# Change in volume per atom, distance to the site's neighbours and density of states near the Fermi level of point defects in crystals that contain nickel: calculated values

Scope: 10 point defects in crystals that contain nickel. Quantities: change in volume per atom, distance to the site's neighbours and density of states near the Fermi level. Method: PBEsol, run in Quantum ESPRESSO 7.5.

```
crystal	crystal structure	defect	change in volume (%)	mean distance to neighbours (Å)	DOS within 0.4 eV of the Fermi level (states/eV per atom)
NiSi2	fluorite	25% Cu	3.23	2.39	0.33
NiSi	Pmmn	Ge-doped, cell of 32 atoms	0.80	2.40	0.29
Al3Ni	P-6m2	25% Cu	0.98	2.50	0.42
Al4CoNi3	R-3m	Cu-doped, cell of 32 atoms	0.78	2.51	0.47
NiAs2	Pnnm	12.5% Al	2.84	2.51	0.37
NiS	R3m	16.7% Cl	3.88	2.56	0.63
Zn4Ni3Cu	I4/mmm	8.33% Ag, +1.6% biaxial strain in the (001) plane	1.91	2.63	0.40
Al4Ni3	R-3m	16.7% Au	4.79	2.75	0.51
NiPtSi2	P4mm	12.5% Pb	3.95	2.79	0.40
Al2CoNi4Si3	Amm2	25% Ag	13.34	3.04	0.46
```

- The change in volume per atom and the distance to the site's neighbours tend to rise together. Where the change in volume per atom is larger, the distance to the site's neighbours is mostly larger.
- The tendency does not hold for NiSi2 with 25% Cu and Cu-doped Al4CoNi3. Although NiSi2 with 25% Cu has the larger change in volume per atom, 3.23 % against 0.78 %, its distance to the site's neighbours of 2.39 Å is smaller than the 2.51 Å of Cu-doped Al4CoNi3.
- The distance to the site's neighbours is largest for Al2CoNi4Si3 with 25% Ag, at 3.04 Å, and smallest for NiSi2 with 25% Cu, at 2.39 Å.